For 12 crystals that contain scandium, I calculated the Young's modulus, formation energy, volume per atom and bulk modulus with SevenNet-0, using SevenNet 0.13.0. The values are collected below.

| crystal | structure | Young's modulus (GPa) | formation energy (eV/atom) | volume per atom (Å³) | bulk modulus (GPa) |
|---|---|---|---|---|---|
| ScAl3O6 | R-3 | 272 | −3.128 | 9.50 | 210.11 |
| Sc3Ga2N5 | C2/m | 293 | −1.215 | 10.84 | 208.43 |
| Sc2Ta2AgAu | Cm | 82 | −0.215 | 19.72 | 116.82 |
| ScAlGa6O12 | P1 | 135 | −2.198 | 11.08 | 148.98 |
| Sc2GaInN4 | P4/mmm | 273 | −0.931 | 11.57 | 202.64 |
| Sc5Zr3Si8 | C2 | 106 | −0.873 | 17.97 | 112.30 |
| ScInO3 | P2/m | 92 | −2.436 | 12.26 | 130.45 |
| ScZnAlO4 | R3m | 169 | −2.777 | 11.15 | 166.31 |
| NaMg4Sc | F-43m | 36 | 0.099 | 25.48 | 35.54 |
| Sc2Al2SnC2 | R3m | 60 | −0.146 | 17.41 | 84.31 |
| Mg3Sc2Al3InO12 | Cm | 169 | −2.893 | 11.25 | 155.16 |
| YScAl2N4 | P2/m | 227 | −1.384 | 10.91 | 227.22 |

As a rule, though not without exceptions, a larger volume per atom goes together with a lower bulk modulus in this table. Compare Sc2GaInN4 with ScAlGa6O12. The volume per atom is 11.57 Å³ for Sc2GaInN4 and 11.08 Å³ for ScAlGa6O12, so it is larger for Sc2GaInN4, yet the bulk modulus of Sc2GaInN4, 202.64 GPa, is higher than the 148.98 GPa of ScAlGa6O12. The same departure from the tendency appears for Sc2Ta2AgAu and Sc2Al2SnC2. Although Sc2Ta2AgAu has the larger volume per atom of the two (19.72 Å³ versus 17.41 Å³), its bulk modulus is higher: 116.82 GPa against 84.31 GPa. With volumes per atom of 11.08 Å³ and 10.91 Å³, ScAlGa6O12 and YScAl2N4 hardly differ in this respect, whereas their bulk moduli of 148.98 GPa and 227.22 GPa do. The 5 crystals that contain oxygen have a mean volume per atom of 11.05 Å³, against 16.27 Å³ for the others.